### The outward shift of the neighbours, defect formation energy and maximum shift of a host atom of point defects in crystals that contain indium compared

For this exercise we take 12 point defects in crystals that contain indium and tabulate their outward shift of the neighbours, defect formation energy and maximum shift of a host atom, values that were calculated with PBE+D3(BJ) using VASP 6.6.1.

```
crystal      crystal structure                                                                 defect  mean outward shift of neighbours (Å)  defect formation energy (eV)  max. shift of a host atom (Å)
Ga6In2Se5S3               P3m1                             Se vacancy (site 5 of 5), cell of 47 atoms                                  -0.3                           2.8                          0.343
InSbTe2Se                  R3m                                           Sb vacancy, cell of 34 atoms                                   0.0                           1.7                          0.138
ZnIn2S4                    R3m                             S vacancy (next to 3 In), cell of 27 atoms                                  -0.3                           2.0                          0.308
InSb3S6                    R3m                              S vacancy (site 2 of 6), cell of 29 atoms                                  -0.2                           1.6                          0.188
In2SeS                   P-3m1  S vacancy, −1.5% biaxial strain in the (0001) plane, cell of 31 atoms                                  -0.3                           2.5                          0.253
GaIn3Se4                  P3m1                                    In-on-Ga antisite, cell of 32 atoms                                   0.1                           0.0                          0.171
GaIn3Se2S2                P3m1                             S vacancy (next to 3 In), cell of 31 atoms                                  -0.2                           2.5                          0.240
Ga3InTe4                  P3m1                             Ga vacancy (site 2 of 3), cell of 31 atoms                                  -0.5                           1.8                          1.231
GaIn3Te2Se2               P3m1                      Te-on-Se antisite (site 2 of 2), cell of 32 atoms                                   0.1                           0.4                          0.076
In4TeSeS2                 P3m1                                    In-on-Se antisite, cell of 32 atoms                                  -0.1                           2.6                          0.178
InSe                     P-6m2                             In vacancy (site 2 of 2), cell of 31 atoms                                  -0.7                           2.4                          1.350
Ga2In2SeS3                P3m1                   In vacancy (next to 1 Ga and 3 Se), cell of 31 atoms                                   0.1                           2.6                          1.254
```

As a rule, though not without exceptions, a larger outward shift of the neighbours goes together with a smaller maximum shift of a host atom in this table. A case that runs against it is the In vacancy in Ga2In2SeS3, whose outward shift of the neighbours of 0.1 Å exceeds the -0.2 Å of the S vacancy in InSb3S6, while its maximum shift of a host atom of 1.254 Å is larger than the value for the S vacancy in InSb3S6, 0.188 Å. The maximum shift of a host atom is largest for the In vacancy in InSe, at 1.350 Å, and smallest for the Te-on-Se antisite in GaIn3Te2Se2, at 0.076 Å.

In what follows the defects are neutral, and the energies assume that atoms are exchanged with the pure elements.